### Results for films with (100) faces: electron affinity, band gap and ionisation energy

Using SIESTA with PBE+D3, we computed the electron affinity, band gap and ionisation energy of 6 films with (100) faces. The table gives the values. All calculations started from structures that had been relaxed with PBEsol.

\begin{tabular}{lrrrrr}
\hline
crystal & crystal structure & film & electron affinity (eV) & band gap (eV) & ionisation energy (eV) \\
\hline
CsPbBr3(100) & I4/mcm & 8.1 Å & 3.32 & 2.6 & 5.93 \\
Hg5Te4S(100) & Imm2 & 4.5 Å & 3.42 & 1.7 & 5.15 \\
Cd2HgF6(100) & Immm & 3.8 Å & 4.61 & 2.8 & 7.37 \\
In5SbAs4(100) & I-4m2 & 4.4 Å & 3.47 & 1.3 & 4.74 \\
MgSiN2(100) & Pna2\_1 & 13.2 Å & 2.28 & 2.3 & 4.59 \\
Zn5Te4Se(100) & Imm2 & 8.5 Å & 2.98 & 2.2 & 5.22 \\
\hline
\end{tabular}

There was a general trend in the table for the ionisation energy to be higher when the band gap was larger. Comparing MgSiN2(100) with Hg5Te4S(100) gave an exception. MgSiN2(100) had a larger band gap, 2.3 eV against 1.7 eV, and still an ionisation energy that was lower, 4.59 eV against 5.15 eV. Cd2HgF6(100) came out with the largest band gap, 2.8 eV, while In5SbAs4(100) had the smallest band gap, 1.3 eV.